Calculated values of minimum direct gap and effective electron mass are reported here for 9 crystals that contain hafnium. All calculations used PBEsol as implemented in CP2K 2026.2. The crystal structures were relaxed with PBE beforehand.

```
crystal,structure,minimum direct gap (eV),electron mass (mₑ)
CaHfO3,cubic perovskite,4.11,0.465
BaSrHf2O6,Pmm2,3.92,0.460
SrHfAl2O6,R32,3.69,0.609
HfPbO3,I4/m,2.31,0.384
Hf2Sn3O10,Cmmm,1.99,0.306
Hf2SiGeO8,C2/m,1.38,0.377
HfCd4SnO8,P2/m,0.72,0.164
HfSnS4,Pc,0.66,0.490
HfTiS4,Pc,0.52,0.750
```

The effective electron mass ranges from 0.164 mₑ for HfCd4SnO8 to 0.750 mₑ for HfTiS4. Within this set, effective electron mass does not follow minimum direct gap in any clear way. Mean effective electron mass: 0.320 mₑ for the 3 crystals that contain tin, 0.508 mₑ for the remaining ones.